Using the unnamed code and PBEsol, the lattice parameter a and formation energy were calculated for 16 crystals of space group Pmn2_1 that contain carbon, as listed in the table below. Keep in mind that the mean atomic mass comes straight from the formula, not from the calculations. Calculations of this kind do not show whether all of these crystals can actually be made, and some of them exist only on paper.

| crystal | a (Å) | mean atomic mass (u) | formation energy (eV/atom) |
|---|---|---|---|
| GePb2C | 4.017 | 125 | 0.959 |
| GeSn2C | 3.883 | 81 | 0.540 |
| FeRuTeC | 3.225 | 74 | 0.426 |
| FeIrTeC | 3.116 | 97 | 0.401 |
| FeCoTeC | 3.581 | 64 | 0.349 |
| Ge7C | 3.812 | 65 | 0.329 |
| Co2W2SeC | 3.818 | 96 | 0.274 |
| MnCoTeC | 2.946 | 63 | 0.200 |
| FeRuCS | 2.876 | 50 | 0.192 |
| Si2GeC | 3.379 | 35 | 0.145 |
| MnCoSeC | 2.872 | 51 | 0.066 |
| MnCoCS | 3.042 | 39 | -0.075 |
| SiCN2 | 2.618 | 17 | -0.108 |
| WMoC | 3.003 | 97 | -0.157 |
| VWC | 2.930 | 82 | -0.384 |
| Hf2SiC | 3.197 | 99 | -0.535 |

Crystals with a higher formation energy mostly have a larger lattice parameter a as well. FeRuCS and Hf2SiC go against this: FeRuCS has a formation energy of 0.192 eV/atom and Hf2SiC one of -0.535 eV/atom, but the lattice parameter a is 2.876 Å for FeRuCS and 3.197 Å for Hf2SiC, so that of FeRuCS is smaller. The same break in the trend shows up for FeRuTeC and Co2W2SeC. Although FeRuTeC has the higher formation energy of the two (0.426 eV/atom versus 0.274 eV/atom), its lattice parameter a (3.225 Å) is smaller than that of Co2W2SeC (3.818 Å).